**Results for crystals of space group P4/mmm that contain tungsten: elastic constant C12 and mean nearest-neighbour distance**

For 9 crystals of space group P4/mmm that contain tungsten, the elastic constant C12 and mean nearest-neighbour distance were computed at the PBE level with VASP 6.6.1. The table gives the results.

```
crystal    C12 (GPa)  mean nearest-neighbour distance (Å)
CoNiW2           358                                2.614
TaWC2            323                                2.210
HfWC2            241                                2.237
TiWC2            230                                2.162
CoRu2W           198                                2.667
TiAl5CoW         151                                2.655
TaNb2AlW4        149                                2.784
TiAl6W           113                                2.701
RhW               96                                2.755
```

The mean nearest-neighbour distance is largest for TaNb2AlW4 at 2.784 Å and smallest for TiWC2 at 2.162 Å. The table shows a tendency for the mean nearest-neighbour distance to drop as the elastic constant C12 rises. CoNiW2 and TiWC2 go against this tendency. CoNiW2 has the higher elastic constant C12 (358 GPa against 230 GPa), yet its mean nearest-neighbour distance, 2.614 Å, is larger than that of TiWC2, 2.162 Å.